## Computed electron affinity, minimum direct gap and ionisation energy of films that contain aluminium

The following table holds the electron affinity, minimum direct gap and ionisation energy of 13 films that contain aluminium. All values come from calculations with HSE06+D3(BJ) in VASP. The structures come from a prior relaxation with PBE.

| crystal | crystal structure | film | electron affinity (eV) | minimum direct gap (eV) | ionisation energy (eV) |
|---|---|---|---|---|---|
| Al2O3(100) | C2/m | 11.6 Å | 2.2 | 6.107 | 8.2 |
| AlGaBiSb(11-20) | R3m | 9.0 Å | 3.6 | 1.285 | 4.7 |
| Al2Ga2InAs5(11-20) | R3m | 8.2 Å | 3.8 | 1.951 | 5.5 |
| AlGa2SbAs2(11-20) | P3m1 | 8.3 Å | 3.8 | 1.914 | 5.3 |
| Al3Ga2As3P2(100) | Imm2 | 8.0 Å | 3.9 | 1.905 | 5.8 |
| Al3SbAsP(11-20) | P3m1 | 8.2 Å | 4.0 | 1.837 | 5.6 |
| Al2AsP(11-20) | R3m | 7.9 Å | 4.0 | 2.290 | 6.0 |
| Al4AsP3(11-20) | R3m | 7.9 Å | 4.1 | 2.285 | 6.1 |
| Al5Sb2As3(110) | – | 10 Å, Sb at the surface | 4.3 | 1.716 | 5.2 |
| AlAs(110) | – | 10 Å, As at the surface | 4.4 | 1.953 | 5.8 |
| Al5As3P2(110) | – | 10 Å, P at the surface | 4.4 | 1.953 | 5.9 |
| AlInS3(11-20) | R3c | 12.7 Å | 4.6 | 2.451 | 7.0 |
| Al2GaAsP2(11-20) | P3m1 | 5.9 Å | 4.8 | 1.150 | 5.9 |

Crystals with a larger minimum direct gap mostly have a higher ionisation energy as well. AlGa2SbAs2(11-20) departs from this tendency. Its minimum direct gap is larger than that of Al2GaAsP2(11-20) (1.914 eV against 1.150 eV), but its ionisation energy is lower (5.3 eV against 5.9 eV). For the 10 crystals that contain arsenic, the mean minimum direct gap is 1.895 eV, compared with 3.281 eV for the rest.